Using w2dynamics 1.1.5 on the bands of Quantum ESPRESSO 7.5, I obtained the maximum instantaneous d-shell moment and maximum lasting d-shell moment of 14 crystals that contain molybdenum at the PBEsol+DMFT level. These calculated values are listed in the table. The crystal structures were relaxed beforehand with PBEsol. The calculations assume a paramagnet at 600 K. I obtained the mean atomic mass from the chemical formula alone, not from the calculations.

| crystal | structure | mean atomic mass (u) | max. instantaneous moment of a d shell (μB) | max. lasting moment of a d shell (μB) |
|---|---|---|---|---|
| WMoN2 | P3m1 | 77.0 | 1.75 | 0.123 |
| MoN | rock salt | 55.0 | 1.71 | 0.216 |
| Au4Mo | C2/m | 176.8 | 2.36 | 1.534 |
| Ga12Mo | Im-3 | 71.7 | 1.75 | 0.087 |
| FeMo | CsCl type | 75.9 | 2.17 | 1.561 |
| MoO2 | P4_2/mnm | 42.6 | 2.10 | 1.590 |
| Co3Mo | P6_3/mmc | 68.2 | 1.77 | 0.240 |
| W3MoN4 | P3m1 | 87.9 | 1.75 | 0.117 |
| MoAs | NiAs type | 85.4 | 1.74 | 0.107 |
| MoPbO3 | cubic perovskite | 70.2 | 1.77 | 0.568 |
| BaMoO3 | cubic perovskite | 56.3 | 1.78 | 0.448 |
| PtIrMo6 | Pm-3 | 120.4 | 1.77 | 0.117 |
| ZnMoO3 | R-3 | 41.9 | 1.72 | 0.480 |
| FeCoPtMo | P4/mmm | 101.5 | 2.63 | 2.283 |

Of the crystals in the table, FeCoPtMo has the largest maximum lasting d-shell moment, 2.283 μB, and Ga12Mo has the smallest, 0.087 μB. The maximum instantaneous d-shell moment and the maximum lasting d-shell moment broadly go together in this table. A larger maximum instantaneous d-shell moment usually comes with a larger maximum lasting d-shell moment. I find a departure from this tendency in PtIrMo6 and ZnMoO3. The maximum instantaneous d-shell moment is 1.77 μB for PtIrMo6 and 1.72 μB for ZnMoO3, so it is larger for PtIrMo6, yet the maximum lasting d-shell moment of PtIrMo6, 0.117 μB, is smaller than the 0.480 μB of ZnMoO3. The 3 crystals that contain nitrogen have a mean maximum lasting d-shell moment of 0.152 μB, compared with 0.820 μB for the remaining ones.